Electron affinity, ionisation energy and band gap for a set of films with (010) faces that contain antimony

We calculated the electron affinity, ionisation energy and band gap of 9 films with (010) faces that contain antimony with LDA, using CP2K. The results are given in the table. The crystal structures had been relaxed beforehand with r2SCAN.

| crystal | crystal structure | film | electron affinity (eV) | ionisation energy (eV) | band gap (eV) |
|---|---|---|---|---|---|
| Al2GaInSb4(010) | Cm | 6.6 Å | 4.812 | 4.97 | 0.2 |
| GaIn2Sb3(010) | Imm2 | 13.5 Å | 4.334 | 4.58 | 0.2 |
| AlInBSb3(010) | Cm | 8.3 Å | 4.471 | 4.86 | 0.4 |
| Al4SbAs3(010) | Cm | 10.3 Å | 4.517 | 5.26 | 0.7 |
| NaCdSb(010) | Pnma | 11.8 Å | 3.909 | 4.10 | 0.2 |
| In3SbAsP(010) | Cm | 8.7 Å | 4.132 | 5.02 | 0.9 |
| Al5SbAs3P(010) | Cm | 8.1 Å | 4.231 | 5.42 | 1.2 |
| Al2Ga3InSb6(010) | Cm | 13.1 Å | 4.145 | 4.75 | 0.6 |
| Al2GaInSbAs3(010) | Cm | 4.2 Å | 3.760 | 5.42 | 1.7 |

The 4 crystals that contain arsenic have a mean band gap of 1.1 eV. The others have a mean of 0.3 eV. Where the band gap is larger, the ionisation energy is usually higher too. For Al2Ga3InSb6(010) and Al2GaInSb4(010) the order is not as expected. Al2Ga3InSb6(010) has a larger band gap (0.6 eV against 0.2 eV) and a lower ionisation energy (4.75 eV against 4.97 eV).